This table gives gap between filled and empty levels, change in volume per atom and distance to the site's neighbours for 7 tungsten-doped crystals that contain oxygen. The values are not measured. They were calculated with PBE, using the unnamed code.

```
crystal,crystal structure,defect,gap between filled and empty levels (eV),change in volume (%),mean distance to neighbours (Å)
HfO2,P2_1/c,"W-doped, cell of 24 atoms",0.89,-1.0,2.1220
TaAlN2O,Cc,"W-doped, cell of 30 atoms",0.50,-0.2,1.8992
TaNbO5,Immm,"W-doped, cell of 28 atoms",0.00,-0.5,1.9075
K2TaNbO6,P4/mmm,"W-doped, cell of 40 atoms",0.00,-0.6,1.9572
TaNbAl2O8,Pnc2,"W-doped, cell of 48 atoms",0.00,-0.2,1.9827
Ca2NbBiO6,Amm2,"W-doped, cell of 40 atoms",0.40,-0.1,1.8326
Mn5O8,C2/m,"W-doped, cell of 26 atoms",0.22,11.4,1.8960
```

The gap between filled and empty levels does not follow the distance to the site's neighbours in any clear way for these crystals. The distance to the site's neighbours of W-doped TaAlN2O is 1.8992 Å and that of W-doped TaNbO5 is 1.9075 Å, almost the same. Their gaps between filled and empty levels, 0.50 eV and 0.00 eV, differ clearly. The mean gap between filled and empty levels is 0.10 eV for the 4 crystals that contain niobium and 0.54 eV for the crystals that do not.